### Table of lattice parameter a and density for crystals with the zinc-blende structure

I ran PBE calculations in VASP 6.6.1 for 11 crystals with the zinc-blende structure, and the table gives the lattice parameter a and density that came out of them. I did not calculate the mean atomic mass. It comes directly from the chemical formula.

```
crystal,a (Å),mean atomic mass (u),density (g/cm³)
TaSn,6.31,149.8,7.9
CuW,5.43,123.7,10.2
SnTe,7.21,123.2,4.4
AgSb,6.25,114.8,6.2
MoSn,6.17,107.3,6.1
HfC,5.04,95.3,9.9
TiTe,6.25,87.7,4.8
ZrC,5.09,51.6,5.2
GaH,4.69,35.4,4.6
TiC,4.73,29.9,3.8
BP,4.55,20.9,3.0
```

Crystals with a higher mean atomic mass mostly have a larger lattice parameter a as well. CuW and TiTe go against this: with 123.7 u against 87.7 u, CuW has the higher mean atomic mass, while its lattice parameter a (5.43 Å) is smaller than that of TiTe (6.25 Å). Averaged over the 3 crystals that contain tin, the lattice parameter a is 6.56 Å, compared with 5.25 Å for the remaining crystals.